For 8 crystals of space group Pmmm I calculated the lattice parameter a, lattice parameter b and density with SG4, using VASP 6.6.1, and collected the results below. Mean atomic mass is listed for reference. It follows from the formula.

| crystal | a (Å) | mean atomic mass (u) | b (Å) | density (g/cm³) |
|---|---|---|---|---|
| CuAgAuSn | 4.04 | 121.77 | 4.053 | 12.00 |
| CuAgPdSn | 3.76 | 99.14 | 4.034 | 10.39 |
| CoCuAgSn | 3.51 | 87.26 | 3.938 | 10.00 |
| AlCuPd2 | 3.40 | 75.84 | 3.999 | 9.34 |
| TaNbW2 | 3.21 | 160.38 | 4.529 | 16.12 |
| TiAl3 | 2.97 | 32.20 | 3.913 | 3.35 |
| Al3Ag | 2.81 | 47.20 | 4.026 | 4.80 |
| Al3Ni | 2.77 | 34.91 | 3.610 | 4.18 |

Crystals with a larger lattice parameter a mostly have a higher mean atomic mass as well, though not in every case. This does not hold for CuAgPdSn and TaNbW2, though: the lattice parameter a of CuAgPdSn is larger (3.76 Å compared with 3.21 Å), yet its mean atomic mass is lower than that of TaNbW2 (99.14 u compared with 160.38 u).